For 12 crystals that contain fluorine I calculated the minimum optical phonon frequency, maximum zone-centre phonon frequency without LO shift, volume per atom and formation energy with SevenNet-l3i5, running the calculations in SevenNet. The results are in the table that follows.

| crystal | min. optical phonon at Γ (cm⁻¹) | max. phonon at Γ, no LO shift (cm⁻¹) | volume per atom (Å³) | formation energy (eV/atom) |
|---|---|---|---|---|
| CaHfO2F2 (R3m) | 126 | 655.56 | 12.5 | -3.60 |
| LiScF4 (R-3m) | -140 | 491.96 | 11.4 | -3.55 |
| SrMg2F6 (P-3m1) | -82 | 483.60 | 12.5 | -3.54 |
| Mg3ZnF8 (Cmmm) | 85 | 491.81 | 11.5 | -3.27 |
| MgCdF4 (Cmmm) | 59 | 472.17 | 13.7 | -2.88 |
| K2ZnF4 (I4/mmm) | 94 | 384.64 | 16.3 | -2.67 |
| AlCuF4 (P-43m) | 81 | 697.34 | 14.3 | -2.58 |
| CdPbF4 (P4/mmm) | 74 | 342.81 | 15.8 | -2.32 |
| Sr2AsF (P4/mmm) | 37 | 211.86 | 26.5 | -2.16 |
| InBSeF4 (F-43m) | -82 | 984.32 | 15.1 | -1.94 |
| CsBrF6 (R-3) | 46 | 534.94 | 18.9 | -1.61 |
| Ag2ClF (P4/mmm) | -53 | 212.38 | 19.1 | -0.70 |

- Crystals with a higher formation energy mostly have a larger volume per atom as well.
- Compare InBSeF4 with K2ZnF4. Although InBSeF4 has the higher formation energy, -1.94 eV/atom against -2.67 eV/atom, its volume per atom of 15.1 Å³ is smaller than that of K2ZnF4, 16.3 Å³.
- The same kind of exception occurs with CsBrF6 and Sr2AsF. Although CsBrF6 has a higher formation energy (-1.61 eV/atom, versus -2.16 eV/atom for Sr2AsF), its volume per atom is smaller, namely 18.9 Å³ versus 26.5 Å³.
- The volume per atom ranges from 11.4 Å³ for LiScF4 to 26.5 Å³ for Sr2AsF.
- The 3 crystals that contain magnesium have a mean volume per atom of 12.6 Å³, the others one of 16.7 Å³.

I follow the usual convention here and write imaginary phonon frequencies as negative numbers. Any negative value in the table therefore marks a structure that is not stable in this form.